Computed values of maximum shift of a host atom, density of states near the Fermi level and outward shift of the neighbours for point defects in crystals that contain silicon

Calculations with r2SCAN, run in the unnamed plane-wave code, provide the maximum shift of a host atom, density of states near the Fermi level and outward shift of the neighbours of the 18 point defects in crystals that contain silicon listed below.

| crystal | crystal structure | defect | max. shift of a host atom (Å) | DOS within 0.4 eV of the Fermi level (states/eV per atom) | mean outward shift of neighbours (Å) |
|---|---|---|---|---|---|
| TiNbSi4 | F222 | Si vacancy (10-fold site), cell of 35 atoms | 0.1 | 0.33 | −0.02 |
| Co2NiSi6 | Immm | Si-on-Co antisite, cell of 36 atoms | 0.1 | 0.21 | 0.13 |
| LiRh2Si2 | P4/mbm | Si vacancy, cell of 29 atoms | 0.6 | 0.24 | −0.10 |
| TiPdSi2 | Pmc2_1 | Ti vacancy, cell of 31 atoms | 0.1 | 0.42 | −0.06 |
| Si5Sn2 | R3m | Si-on-Sn antisite (site 1 of 4), cell of 42 atoms | 0.2 | 0.04 | −0.18 |
| LaFeSi | P4/nmm | Fe vacancy, cell of 23 atoms | 0.1 | 0.82 | −0.04 |
| TiTaSi2 | P-6m2 | Ta vacancy, cell of 35 atoms | 0.2 | 0.48 | −0.10 |
| ZrTaIr2Si2 | Pmn2_1 | Ir vacancy (site 2 of 2), cell of 23 atoms | 0.2 | 0.48 | −0.10 |
| Si2Ge3Sn | P3m1 | Sn vacancy, cell of 23 atoms | 0.5 | 0.22 | −0.30 |
| HfTi7Si8 | Pm | Si vacancy (site 1 of 8), cell of 31 atoms | 0.1 | 0.49 | −0.02 |
| Co2Ni2Si7Ge | Fmm2 | Si vacancy (site 3 of 5), cell of 23 atoms | 0.1 | 0.28 | −0.01 |
| Pt2SiGe | Pmc2_1 | Ge vacancy, cell of 31 atoms | 0.2 | 0.23 | −0.06 |
| SiGe2Sn | Pmn2_1 | Sn vacancy, cell of 31 atoms | 0.6 | 0.20 | −0.30 |
| NiSi | P2_13 | Ni vacancy, cell of 31 atoms | 0.1 | 0.34 | −0.07 |
| Si4GeSn3 | P2 | Si vacancy (site 2 of 3), cell of 31 atoms | 0.6 | 0.18 | −0.28 |
| BaSc4Si3 | P4/mmm | Sc vacancy, cell of 31 atoms | 0.3 | 0.68 | −0.06 |
| Co3Ni2Si10 | R-3m | Si vacancy (site 2 of 5), cell of 44 atoms | 0.1 | 0.23 | −0.02 |
| Ti4Ni3IrSi4 | Pm | Ti vacancy (next to 2 Ir, 4 Ni and 5 Si), cell of 23 atoms | 0.1 | 0.65 | −0.03 |

As a rule, those crystals whose maximum shift of a host atom is larger have an outward shift of the neighbours that is smaller. An exception is the Sc vacancy in BaSc4Si3 compared with the Si-on-Sn antisite in Si5Sn2. Its maximum shift of a host atom is larger: 0.3 Å versus 0.2 Å. Its outward shift of the neighbours is larger: −0.06 Å versus −0.18 Å. A further counterexample is provided by the Si vacancy in LiRh2Si2 and the Sn vacancy in Si2Ge3Sn. Although the maximum shift of a host atom of the Si vacancy in LiRh2Si2 is larger (0.6 Å against 0.5 Å), its outward shift of the neighbours is larger, at −0.10 Å as opposed to −0.30 Å for the Sn vacancy in Si2Ge3Sn. Those 4 crystals in the table that contain tin average −0.27 Å in outward shift of the neighbours, while the others average −0.04 Å.